A comparison of elastic constant C44, band gap, elastic constant C12 and density among crystals of space group P3m1

The entries of the following table give the elastic constant C44, band gap, elastic constant C12 and density of 8 crystals of space group P3m1, as computed with rVV10 in the unnamed plane-wave code. Some of these crystals exist only on paper, and calculations of this kind do not reveal whether they can be made.

```
crystal,C44 (GPa),band gap (eV),C12 (GPa),density (g/cm³)
CaAlSiH,34.4,0.497,47.2,2.27
SrAlSiH,38.5,0.727,38.1,3.09
BaAlSiH,39.3,0.783,29.3,3.75
MoSnSeS3,10.7,0.000,32.7,4.90
ScSn2SbSe5,24.1,0.369,27.6,5.39
HfSnSe2S2,8.5,0.564,28.3,5.79
Zr2Te3Se,5.5,0.000,31.6,5.88
GeBi3SbTe7,28.8,0.318,18.1,6.91
```

- The density and the elastic constant C12 broadly move in opposite directions. Where the density is higher, the elastic constant C12 is usually lower.
- Comparing Zr2Te3Se with ScSn2SbSe5 shows a departure from the tendency: Zr2Te3Se has the higher density (5.88 g/cm³ versus 5.39 g/cm³) but the higher elastic constant C12 (31.6 GPa versus 27.6 GPa).
- For the 3 crystals that contain silicon, the elastic constant C12 averages 38.2 GPa. The remaining entries average 27.7 GPa.
- The elastic constant C12 ranges from 18.1 GPa for GeBi3SbTe7 to 47.2 GPa for CaAlSiH.
- A steady fall of the elastic constant C12 is seen in CaAlSiH 47.2 GPa, SrAlSiH 38.1 GPa, BaAlSiH 29.3 GPa, a series whose members differ only in one element taken from successive rows of the same group.